## Calculated volume per atom, bulk modulus, minimum optical phonon frequency and maximum zone-centre phonon frequency without LO shift of crystals of space group Pmn2_1

This table holds calculated volume per atom, bulk modulus, minimum optical phonon frequency and maximum zone-centre phonon frequency without LO shift for 6 crystals of space group Pmn2_1, obtained with SevenNet-0+D3(BJ) in SevenNet.

\begin{tabular}{lrrrr}
\hline
crystal & volume per atom (Å³) & bulk modulus (GPa) & min. optical phonon at Γ (cm⁻¹) & max. phonon at Γ, no LO shift (cm⁻¹) \\
\hline
Sb4Se3S3 & 24.8 & 25.44 & 19.4 & 267 \\
BiSbS2I2 & 29.5 & 22.31 & 27.2 & 280 \\
AlAuSe2 & 23.5 & 34.43 & 30.1 & 359 \\
MgZnSe2 & 24.3 & 54.70 & 55.0 & 282 \\
GePbO4 & 11.9 & 152.33 & 68.5 & 720 \\
ZrGeO4 & 11.3 & 205.05 & 97.2 & 788 \\
\hline
\end{tabular}

As a tendency, crystals with a higher maximum zone-centre phonon frequency without LO shift showed a smaller volume per atom. A counterexample was BiSbS2I2 compared with Sb4Se3S3. Its maximum zone-centre phonon frequency without LO shift of 280 cm⁻¹ exceeded the 267 cm⁻¹ of Sb4Se3S3, but its volume per atom of 29.5 Å³ was larger than the 24.8 Å³ of Sb4Se3S3. The volume per atom ranged from 11.3 Å³ for ZrGeO4 to 29.5 Å³ for BiSbS2I2.